### Point defects in crystals that contain gold: maximum shift of a host atom and outward shift of the neighbours

LAMMPS 22 Jul 2025 was used to calculate maximum shift of a host atom and outward shift of the neighbours at the EAM level for 9 point defects in crystals that contain gold, and the table reports the values obtained.

| crystal | crystal structure | defect | max. shift of a host atom (Å) | mean outward shift of neighbours (Å) |
|---|---|---|---|---|
| Mg2Cu3Au | R-3m | Mg-on-Au antisite, −0.75% biaxial strain in the (0001) plane, cell of 24 atoms | 0.123 | 0.05 |
| Cu3Au5 | I4/mmm | Au-on-Cu antisite (next to 8 Au and 4 Cu), cell of 32 atoms | 0.044 | 0.04 |
| Au | fcc | Au vacancy, cell of 26 atoms | 0.007 | -0.01 |
| AuPd | R-3m | Pd-on-Au antisite, −0.5% biaxial strain in the (0001) plane, cell of 32 atoms | 0.013 | -0.01 |
| Ag3Au5 | I4/mmm | Au vacancy (next to 6 Ag and 6 Au), cell of 31 atoms | 0.067 | -0.03 |
| Au2Pb | cubic Laves | Pb vacancy, cell of 23 atoms | 0.101 | -0.03 |
| Ti6AgAu | Fm-3m | Ti vacancy, cell of 31 atoms | 0.061 | -0.04 |
| Ag3Au | Cu3Au type | Ag vacancy, cell of 31 atoms | 0.062 | -0.04 |
| NiAu | R-3m | Ni-on-Au antisite, cell of 32 atoms | 0.054 | -0.05 |

Maximum shift of a host atom ranges from 0.007 Å for the Au vacancy in Au to 0.123 Å for the Mg-on-Au antisite in Mg2Cu3Au. No clear relation between maximum shift of a host atom and outward shift of the neighbours is seen in this table.